Band gap and volume per atom for crystals of space group Amm2

The table below lists the band gap and volume per atom of 11 crystals of space group Amm2, calculated with TPSS in VASP.

```
crystal     band gap (eV)  volume per atom (Å³)
NiPd5Ge3             0.00                  14.5
Ba2ScTaO6            1.29                  14.2
ScPb2BiO6            0.00                  14.9
Ta2W3MoN6            0.00                  10.5
Ba3ZrTi2O9           2.54                  13.8
KLaHf2O6             3.59                  13.9
BaCaZr2O6            3.47                  14.6
ScTaSn2O6            2.31                  13.9
Al2GaInSb4           0.19                  31.2
Ba2TiPbO6            0.67                  14.8
Co3Rh3W2             0.00                  12.8
```

A mean band gap of 1.98 eV is found for the 7 crystals that contain oxygen, compared with 0.05 eV for the remainder. I see no clear relation between the band gap and the volume per atom in this table.